We calculated the shear modulus and mean nearest-neighbour distance of 8 crystals of three elements. The calculations used CHGNet 0.3.0 and were run in the chgnet package.

```
crystal         structure  shear modulus (GPa)  mean nearest-neighbour distance (Å)
MgHgSe2             P-4m2                 5.90                                2.637
HfV3O8               P2/m                63.65                                1.916
WSn3O8                 P2                30.98                                2.022
Re2MoO9            P4/mmm                95.51                                1.891
HfWO5                Pmma                80.02                                1.942
CsGeCl3  cubic perovskite                10.52                                2.899
W3MoO12             Im-3m                92.78                                1.928
GeSnO4               Cmmm                67.28                                1.953
```

Re2MoO9 has the highest shear modulus in the table, 95.51 GPa. MgHgSe2 has the lowest, 5.90 GPa. The shear modulus and the mean nearest-neighbour distance tend to move in opposite directions. A higher shear modulus usually comes with a smaller mean nearest-neighbour distance. HfWO5 and HfV3O8 go against this. HfWO5 has a higher shear modulus (80.02 GPa against 63.65 GPa), yet its mean nearest-neighbour distance is larger (1.942 Å against 1.916 Å).